Table of mean nearest-neighbour distance and formation energy for crystals of space group I4_1/amd

For 11 crystals of space group I4_1/amd, the table gives mean nearest-neighbour distance and formation energy as calculated with PET-OMAD-S in UPET 0.3.1.

| crystal | mean nearest-neighbour distance (Å) | formation energy (eV/atom) |
|---|---|---|
| BaSrAg4As4 | 2.7953 | -0.4709 |
| TiAl2 | 2.7144 | -0.4345 |
| SrSi2 | 2.5989 | -0.4280 |
| LaSi2 | 2.5891 | -0.6250 |
| InCuSe2 | 2.5740 | -0.2414 |
| Cu2Te | 2.4725 | 0.2356 |
| ZrHfC2 | 2.3108 | -0.9696 |
| TiNbN2 | 2.1129 | -1.5741 |
| ScGaN2 | 2.0684 | -1.0909 |
| ScAlN2 | 2.0354 | -1.6229 |
| Ru2N | 2.0178 | 0.4188 |

The mean nearest-neighbour distance does not follow the formation energy in any clear way here. At 0.4188 eV/atom, the formation energy of Ru2N is the highest in the table. At -1.6229 eV/atom, that of ScAlN2 is the lowest.